Each row is one of 10 crystals of space group Cm that contain germanium. The columns hold the mean nearest-neighbour distance and density. We calculated them in VASP 6.6.1 with LAK. Calculations like these do not tell us whether all of these crystals can be made. Some exist only on paper.

| crystal | mean nearest-neighbour distance (Å) | density (g/cm³) |
|---|---|---|
| MgGeO3 | 1.841 | 4.39 |
| Si3Ge5 | 2.430 | 4.10 |
| Si2Ge3Sn | 2.467 | 4.40 |
| Si3GeSn2 | 2.483 | 4.22 |
| Si3Ge5SnPb | 2.496 | 5.00 |
| SiGe2Sn3 | 2.584 | 4.91 |
| W2MoSi5Ge | 2.597 | 9.03 |
| W4Si5Ge3 | 2.610 | 10.68 |
| NbWSi3Ge | 2.647 | 8.19 |
| Zr3GeSn2 | 2.862 | 7.08 |

Crystals with a higher density tend to have a larger mean nearest-neighbour distance as well. W2MoSi5Ge and Zr3GeSn2 break the pattern. W2MoSi5Ge has the higher density, at 9.03 g/cm³ against 7.08 g/cm³. Its mean nearest-neighbour distance, 2.597 Å, is smaller than the 2.862 Å of Zr3GeSn2. The density of MgGeO3 is 4.39 g/cm³, that of Si2Ge3Sn is 4.40 g/cm³. These are close. Yet the mean nearest-neighbour distance is 1.841 Å for MgGeO3 and 2.467 Å for Si2Ge3Sn. Zr3GeSn2 has the largest mean nearest-neighbour distance in the table, at 2.862 Å. MgGeO3 has the smallest mean nearest-neighbour distance, at 1.841 Å.